## A table of mean nearest-neighbour distance and phonon-limited hole mobility at 300 K for crystals that contain scandium

Using VASP with r2SCAN, the mean nearest-neighbour distance and phonon-limited hole mobility at 300 K were calculated for 10 crystals that contain scandium. The table below shows what came out. Mobilities combine HSE06 bands (VASP) with GGA electron–phonon couplings (Quantum ESPRESSO).

| crystal | structure | mean nearest-neighbour distance (Å) | hole mobility at 300 K (cm²/(V s)) |
|---|---|---|---|
| ScPdSb | half-Heusler | 2.75 | 611 |
| ScAuGe | half-Heusler | 2.70 | 758 |
| ScPdP | half-Heusler | 2.59 | 711 |
| ScAuS2 | R-3m | 2.36 | 136 |
| YSc2InN4 | P2/m | 2.29 | 122 |
| YSc2InN4 | Cm | 2.27 | 75 |
| Sc3InN4 | Cmmm | 2.25 | 91 |
| YSc2InN4 | P4mm | 2.24 | 119 |
| ScAlN2 | C2/m | 2.11 | 194 |
| ScAl3N4 | P3m1 | 1.91 | 46 |

- The mean nearest-neighbour distance and the phonon-limited hole mobility at 300 K tend to go together here. In most cases, a crystal whose mean nearest-neighbour distance is larger also has a phonon-limited hole mobility at 300 K that is higher, although there can be exceptions.
- We can see an exception when we compare YSc2InN4 (Cm) with ScAlN2. YSc2InN4 (Cm) has the larger mean nearest-neighbour distance (2.27 Å against 2.11 Å), and yet its phonon-limited hole mobility at 300 K of 75 cm²/(V s) is lower than the 194 cm²/(V s) of ScAlN2.
- Among these crystals, the phonon-limited hole mobility at 300 K is highest for ScAuGe, where it reaches 758 cm²/(V s). It is lowest for ScAl3N4, at 46 cm²/(V s).
- The 6 crystals that contain nitrogen have a mean phonon-limited hole mobility at 300 K of 108 cm²/(V s), while the rest have a mean of 554 cm²/(V s).

These results say nothing about whether each crystal can be made in practice. A few of them exist only on paper.